## A table of crystals that contain phosphorus with their density and volume per atom

Below are 8 crystals that contain phosphorus. Their density and volume per atom come from PET-OMat-S calculations carried out in UPET 0.3.1. The mean atomic mass is not a result of the calculations. It follows from the formula.

| crystal | density (g/cm³) | mean atomic mass (u) | volume per atom (Å³) |
|---|---|---|---|
| K4ZnP2 (C222_1) | 2.1 | 40.5 | 32.3 |
| AlB3P4 (Amm2) | 2.7 | 22.9 | 14.0 |
| ZnP2O6 (Cc) | 2.9 | 24.8 | 14.1 |
| Al5GaAs3P3 (P3m1) | 3.3 | 43.5 | 22.2 |
| Al2GaInP4 (Pm) | 3.4 | 45.3 | 22.2 |
| Al3GaIn2P6 (P3m1) | 3.5 | 47.2 | 22.6 |
| Ga8Sb7P (P3m1) | 5.2 | 90.1 | 28.8 |
| Ca3Hg3As2P (P-6) | 6.9 | 100.3 | 24.1 |

The density ranges from 2.1 g/cm³ for K4ZnP2 to 6.9 g/cm³ for Ca3Hg3As2P. Comparing any two crystals, the one with the higher mean atomic mass usually has the higher density too. K4ZnP2 and AlB3P4 go against this tendency: K4ZnP2 has the higher mean atomic mass (40.5 u against 22.9 u), yet its density, 2.1 g/cm³, is lower than that of AlB3P4, 2.7 g/cm³. Although the atoms of K4ZnP2 are heavier, it is the less dense of the two. Its atoms take up more room: the volume per atom is 32.3 Å³, against 14.0 Å³ for AlB3P4. Density is mean atomic mass over volume per atom, so the volume difference outweighs the mass difference.